Calculated quantities: mean nearest-neighbour distance, density of states near the Fermi level, formation energy and density. Set: 20 crystals that contain silicon. Method: r2SCAN. Program: VASP.

```
crystal     structure  mean nearest-neighbour distance (Å)  DOS within 0.2 eV of the Fermi level (states/eV per atom)  formation energy (eV/atom)  density (g/cm³)
Ir6Si2Ge          P-6                                 2.41                                                      0.931                       -0.24             16.5
Pt4SiGe          C2/m                                 2.46                                                      0.240                       -0.60             15.2
Pt2SiGe        Pmn2_1                                 2.46                                                      0.224                       -0.58             12.9
HfTaSi         P3_212                                 2.79                                                      0.613                       -0.30             12.2
NiPt2IrSi4         Pm                                 2.37                                                      0.234                       -0.68             11.1
Hf2NiPtSi4         Pm                                 2.50                                                      0.256                       -0.59             10.2
Ta3NbSi4         Pmmm                                 2.59                                                      0.363                       -0.25              9.9
Hf2TaVSi4        Pmmm                                 2.59                                                      0.450                       -0.30              9.2
Pd3IrSi4         P4mm                                 2.44                                                      0.183                       -0.50              9.2
WMoSi4           Cmmm                                 2.59                                                      0.069                       -0.38              8.1
ZrTaWSi6           P2                                 2.56                                                      0.287                       -0.39              7.9
VWSi4            C2/m                                 2.56                                                      0.307                       -0.35              7.4
NiPdSi2          Pmm2                                 2.35                                                      0.268                       -0.39              7.2
ZrNiRuSi2       I-4m2                                 2.44                                                      0.442                       -0.83              7.1
Mo2Si3Ge         Amm2                                 2.60                                                      0.073                       -0.35              7.0
HfTi3Si3Ge         Pm                                 2.52                                                      0.267                       -0.76              6.4
NbSiC          P4/nmm                                 1.97                                                      0.444                       -0.11              6.2
Ti2V2PdSi3       Pmmm                                 2.56                                                      0.658                       -0.48              5.9
ZrSi        rock salt                                 2.70                                                      0.219                       -0.75              5.0
Si3Pb           P-4m2                                 2.46                                                      0.046                        0.28              4.9
```

Formation energy ranges from -0.83 eV/atom for ZrNiRuSi2 to 0.28 eV/atom for Si3Pb. Sorting the entries by density of states near the Fermi level does not produce any recognizable order in formation energy.